Formation energy, density and lattice parameter a of crystals of space group P6/mmm that contain silicon

For 6 crystals of space group P6/mmm that contain silicon, the formation energy, density and lattice parameter a were calculated with LDA using GPAW. The values are given below.

| crystal | formation energy (eV/atom) | density (g/cm³) | a (Å) |
|---|---|---|---|
| LaRh3Si2 | -1.0303 | 8.7 | 5.54 |
| LaIr3Si2 | -0.9253 | 13.1 | 5.55 |
| ZrCo6Si6 | -0.7159 | 6.8 | 4.82 |
| YSi2 | -0.6267 | 4.4 | 4.04 |
| LaRu3Si2 | -0.6187 | 8.6 | 5.58 |
| BaSi2 | -0.4171 | 4.5 | 4.07 |

In terms of formation energy, BaSi2 comes out on top with -0.4171 eV/atom, and LaRh3Si2 at the bottom with -1.0303 eV/atom. Where a crystal has a higher formation energy than another, its density is in most cases lower. Exceptions exist, such as LaIr3Si2 compared with LaRh3Si2. The formation energy of LaIr3Si2 (-0.9253 eV/atom) is higher than that of LaRh3Si2 (-1.0303 eV/atom), but its density (13.1 g/cm³) is higher than 8.7 g/cm³. The density of YSi2 (4.4 g/cm³) and that of LaRu3Si2 (8.6 g/cm³) differ clearly, even though their formation energy is almost the same (-0.6267 eV/atom and -0.6187 eV/atom). A mean formation energy of -0.8581 eV/atom is obtained for the 3 crystals that contain lanthanum, compared with -0.5866 eV/atom for the others.